The table lists the density and volume per atom of 6 crystals of three elements, all calculated with revPBE in the unnamed plane-wave code.

| crystal | structure | density (g/cm³) | volume per atom (Å³) |
|---|---|---|---|
| LuTiO | P4/nmm | 6.93 | 19.07 |
| Zr3TiN4 | P4/mmm | 6.67 | 11.74 |
| EuCd2P2 | P-3m1 | 6.05 | 24.08 |
| SrCo2P2 | I4/mmm | 5.32 | 16.71 |
| SrVO3 | cubic perovskite | 5.29 | 11.71 |
| Li2RuN2 | P-3m1 | 5.18 | 9.16 |

- On the whole, the crystals with the larger volume per atom also have the higher density.
- The tendency fails for EuCd2P2 against LuTiO: the volume per atom of EuCd2P2 is larger (24.08 Å³ versus 19.07 Å³), and still its density is lower (6.05 g/cm³ versus 6.93 g/cm³).
- The density follows from two numbers: the mean atomic mass and the volume per atom. Their ratio, in u per Å³, times 1.6605 gives the density in g/cm³.
- We find the largest volume per atom for EuCd2P2, at 24.08 Å³, and the smallest volume per atom for Li2RuN2, at 9.16 Å³.
- Compare Zr3TiN4 and SrVO3. Their volume per atom nearly matches (11.74 Å³, 11.71 Å³), while the density clearly differs (6.67 g/cm³, 5.29 g/cm³).